### Crystals of space group P4mm: Fermi velocity, mean nearest-neighbour distance and density of states near the Fermi level

Here you will find 10 crystals of space group P4mm, each with its Fermi velocity, mean nearest-neighbour distance and density of states near the Fermi level as calculated in GPAW at the PBE level.

```
crystal,mean Fermi velocity (×10⁵ m/s),mean nearest-neighbour distance (Å),DOS within 0.2 eV of the Fermi level (states/eV per atom)
TiCdNiCu,4.1,2.6056,0.5
Mn2FeCo,1.9,2.4456,0.9
ZnAlGe,10.0,2.6782,0.4
ZnAlIn,9.5,2.7215,0.4
NbAlCoCu,3.5,2.5303,0.7
TaAlNiRu,3.0,2.6070,0.9
TaInCoRu,1.9,2.6772,0.7
TiCoCuRu,2.2,2.5515,1.1
MnFeNi2,2.1,2.4671,1.4
CoNi2Pt,2.8,2.5231,1.3
```

As a rule, the mean nearest-neighbour distance goes down as the density of states near the Fermi level goes up, though not in every case. TaAlNiRu does not fit this tendency. Its density of states near the Fermi level is higher than that of NbAlCoCu (0.9 states/eV per atom against 0.7 states/eV per atom), yet its mean nearest-neighbour distance is larger (2.6070 Å against 2.5303 Å). The largest mean nearest-neighbour distance belongs to ZnAlIn, and the smallest to Mn2FeCo.